## Band gap, electron affinity and ionisation energy across a set of films with (010) faces

For 15 films with (010) faces, the table gives the band gap, electron affinity and ionisation energy obtained from PBE0@PBE calculations in GPAW. Before these calculations, all structures were relaxed with LDA.

```
crystal          crystal structure                     film  band gap (eV)  electron affinity (eV)  ionisation energy (eV)
YTaO4(010)                    P2/c                   16.1 Å          6.895                    2.32                     9.2
ZrHfO4(010)                   Pmmn                    3.5 Å          6.236                    1.30                     7.5
MgZn2S3(010)                    Cc                   17.2 Å          4.650                    2.58                     7.2
SnSiO4(010)                   Cmmm                   15.9 Å          4.238                    4.57                     8.8
ZrO2(010)                   P2_1/c                   10.4 Å          4.133                    0.94                     5.1
MgZn2SeS2(010)                   –  12 Å, Se at the surface          4.063                    2.65                     6.7
Ga2S3(010)                      Cc                   12.6 Å          3.834                    3.68                     7.5
Si2GeN4(010)                P2_1/m                    5.9 Å          3.730                    3.65                     7.4
GeSe2(010)                    Fdd2                   15.5 Å          3.024                    3.68                     6.7
MgZn2TeS2(010)                   –  12 Å, Te at the surface          2.782                    2.62                     5.4
Ga3AlAs4(010)                   Cm                    9.9 Å          2.560                    3.35                     5.9
ZnCd2Te2S(010)                Imm2                    8.6 Å          2.534                    3.40                     5.9
Li2TaNbN4(010)                C2/m                    7.6 Å          2.443                    2.87                     5.3
Al3GaSbAs3(010)                 Cm                   10.2 Å          1.842                    3.94                     5.8
Al3Sb2As(010)                 Imm2                   12.7 Å          1.809                    3.77                     5.6
```

Among these crystals, YTaO4(010) has the largest band gap, at 6.895 eV, while Al3Sb2As(010) has the smallest, at 1.809 eV. The band gap and the ionisation energy tend to rise together: crystals with a larger band gap mostly show a higher ionisation energy. Compare ZrO2(010) and Ga3AlAs4(010). Although the band gap of ZrO2(010) is larger (4.133 eV against 2.560 eV), its ionisation energy (5.1 eV) is lower than the 5.9 eV of Ga3AlAs4(010). Averaged over the 4 crystals that contain oxygen, the band gap comes to 5.375 eV. For the others the mean is 3.025 eV.